### Table of crystals that contain germanium with maximum zone-centre phonon frequency without LO shift and refractive index

The table below lists the maximum zone-centre phonon frequency without LO shift and refractive index of 11 crystals that contain germanium, all calculated with PBEsol in the unnamed code.

| crystal | structure | max. phonon at Γ, no LO shift (cm⁻¹) | long-wavelength refractive index |
|---|---|---|---|
| Si4GeC5 | I-4 | 843.10 | 2.700 |
| La2MgGeO6 | R-3 | 706.25 | 2.186 |
| Ti2SiGeO8 | I-4m2 | 969.30 | 2.439 |
| Sr2SiGeN4 | I-4 | 833.32 | 2.341 |
| Si3Ge3N8 | R-3m | 879.65 | 2.470 |
| Hf3GeO8 | Immm | 804.44 | 2.197 |
| ZrHfGe2O8 | I-4 | 768.09 | 2.205 |
| Si5GeN8 | R-3m | 928.01 | 2.361 |
| Zr2GeSnO8 | I-4 | 736.32 | 2.265 |
| Mg3ZnGe2O8 | R-3m | 741.40 | 1.935 |
| HfGeO4 | I4_1/a | 770.46 | 2.181 |

On the whole, maximum zone-centre phonon frequency without LO shift and refractive index rise together here. Where the maximum zone-centre phonon frequency without LO shift is higher, the refractive index is usually higher as well. Compare HfGeO4 with Zr2GeSnO8. Although HfGeO4 has the higher maximum zone-centre phonon frequency without LO shift, 770.46 cm⁻¹ against 736.32 cm⁻¹, its refractive index of 2.181 is lower than that of Zr2GeSnO8, 2.265. Averaged over the 5 crystals that contain silicon, the maximum zone-centre phonon frequency without LO shift comes to 890.68 cm⁻¹, compared with 754.49 cm⁻¹ for the remaining ones.